For 8 crystals of space group P-6m2, the density, minimum direct gap and volume per atom were computed at the SCAN level with VASP 6.6.1. The results are collected in the table. Unlike the other values, the mean atomic mass follows from the chemical formula.

```
crystal     mean atomic mass (u)  density (g/cm³)  minimum direct gap (eV)  volume per atom (Å³)
Mg3SeS2                       36            3.206                    2.946                 18.65
Li2Be2SbAs                    38            3.604                    1.729                 17.55
Mg4Se3S                       46            3.233                    2.861                 23.51
GaInN2                        53            6.713                    0.491                 13.14
Zn4Se3S                       66            4.850                    0.993                 22.70
SiSn                          73            4.522                    0.348                 26.95
MgPbSeS                       86            6.103                    1.385                 23.30
Pb4Se3S                      137            6.562                    1.328                 34.73
```

The largest volume per atom in the table is found for Pb4Se3S (34.73 Å³), the smallest for GaInN2 (13.14 Å³). Where the mean atomic mass is higher, the volume per atom is, as a rule, larger too. Against this trend, the volume per atom of GaInN2 (13.14 Å³) is smaller than that of Mg3SeS2 (18.65 Å³), even though the mean atomic mass of GaInN2 (53 u) is higher than that of Mg3SeS2 (36 u).